Table of films with (111) faces with their minimum direct gap, surface energy and ionisation energy

I calculated the minimum direct gap, surface energy and ionisation energy for 7 films with (111) faces with PBEsol, using Quantum ESPRESSO, and put the results in the table below.

| crystal | crystal structure | film | minimum direct gap (eV) | surface energy (J/m²) | ionisation energy (eV) |
|---|---|---|---|---|---|
| Cu2O(111) | Pn-3m | 4.9 Å | 0.84 | 0.9 | 5.25 |
| Cs2SnI6(111) | Fm-3m | 13.3 Å | 0.25 | 0.1 | 5.62 |
| Na2PtH6(111) | Fm-3m | 12.5 Å | 3.74 | 0.2 | 5.74 |
| Rb2SnBr6(111) | Fm-3m | 12.3 Å | 1.38 | 0.1 | 6.32 |
| SrCl2(111) | fluorite | 12.0 Å | 5.54 | 0.2 | 7.22 |
| CaCl2(111) | fluorite | 11.5 Å | 5.02 | 0.2 | 7.30 |
| SrF2(111) | fluorite | 10.0 Å | 6.54 | 0.4 | 7.74 |

The minimum direct gap ranges from 0.25 eV for Cs2SnI6(111) up to 6.54 eV for SrF2(111). There is a general tendency for the ionisation energy to be higher where the minimum direct gap is larger, with some exceptions. It doesn't hold for Cu2O(111) and Cs2SnI6(111). With 0.84 eV against 0.25 eV, Cu2O(111) has the larger minimum direct gap of the two, yet its ionisation energy (5.25 eV) is lower than that of Cs2SnI6(111) (5.62 eV).